For 8 point defects in crystals that contain oxygen, the maximum gap near the Fermi level, distance to the site's neighbours and change in volume per atom were calculated with vdW-DF-C09 in SIESTA and are given below.

\begin{tabular}{lrrrrr}
\hline
crystal & crystal structure & defect & max. gap near the Fermi level (eV) & mean distance to neighbours (Å) & change in volume (\%) \\
\hline
Pb3O4 & P4\_2/mbc & Ga-doped, cell of 28 atoms & 1.0 & 2.052 & -4.28 \\
SnO2 & Pa-3 & Ta-doped, cell of 24 atoms & 0.7 & 2.015 & 0.86 \\
WO3 & P6/mmm & 3.7\% Si & 1.1 & 1.671 & 1.72 \\
TiGeN2O & Cm & 8.33\% C & 1.5 & 2.056 & 1.93 \\
KLaTi2O6 & P4/mmm & 16.7\% N & 1.1 & 1.940 & 2.17 \\
GeO2 & rutile & 6.25\% Pb & 0.5 & 2.120 & 2.98 \\
LaYTa2O8 & P2 & 6.25\% Cl & 3.0 & 2.379 & 4.40 \\
MgZnO2 & P4/mmm & 25\% In & 0.8 & 2.243 & 8.27 \\
\hline
\end{tabular}

The change in volume per atom ranges from −4.28 % for Ga-doped Pb3O4 to 8.27 % for MgZnO2 with 25% In. Crystals with a larger change in volume per atom tend to have a larger distance to the site's neighbours as well. The trend does not hold for WO3 with 3.7% Si compared with Ga-doped Pb3O4. With a change in volume per atom of 1.72 % against −4.28 %, WO3 with 3.7% Si still has the smaller distance to the site's neighbours, 1.671 Å against 2.052 Å.